Below are ionisation energy, electron affinity and minimum direct gap for 8 films with (11-20) faces. All numbers come from HSE06 calculations run in Quantum ESPRESSO. Relaxation of the structures was done separately, with r2SCAN, before the runs listed here.

```
crystal         crystal structure    film  ionisation energy (eV)  electron affinity (eV)  minimum direct gap (eV)
Al2O3(11-20)                  R3m   6.0 Å                    7.73                    1.97                    5.783
AlBN2(11-20)                 P3m1   4.3 Å                    5.66                    2.51                    3.205
B2PN(11-20)                   R3m   7.2 Å                    5.55                    4.39                    1.891
Al2PN(11-20)                 P3m1   8.6 Å                    5.49                    3.50                    1.983
YH2Cl(11-20)               P6/mmm  11.4 Å                    5.35                    3.07                    2.280
TiSi3C4(11-20)               P3m1   4.7 Å                    4.96                    4.48                    0.587
CaZn2P2(11-20)              P-3m1   4.0 Å                    4.94                    2.56                    2.377
SrZrO2(11-20)                 R3m   5.5 Å                    2.72                    2.42                    0.298
```

Crystals with a higher ionisation energy mostly have a larger minimum direct gap as well, though not in every case. B2PN(11-20) and CaZn2P2(11-20) go against this: B2PN(11-20) has the higher ionisation energy (5.55 eV against 4.94 eV), yet its minimum direct gap is smaller, 1.891 eV against 2.377 eV. Splitting the table, the 3 crystals that contain aluminium give a mean ionisation energy of 6.29 eV, and the remaining ones 4.70 eV. At 7.73 eV, the ionisation energy of Al2O3(11-20) is the highest in the set, while SrZrO2(11-20) sits at the bottom with 2.72 eV.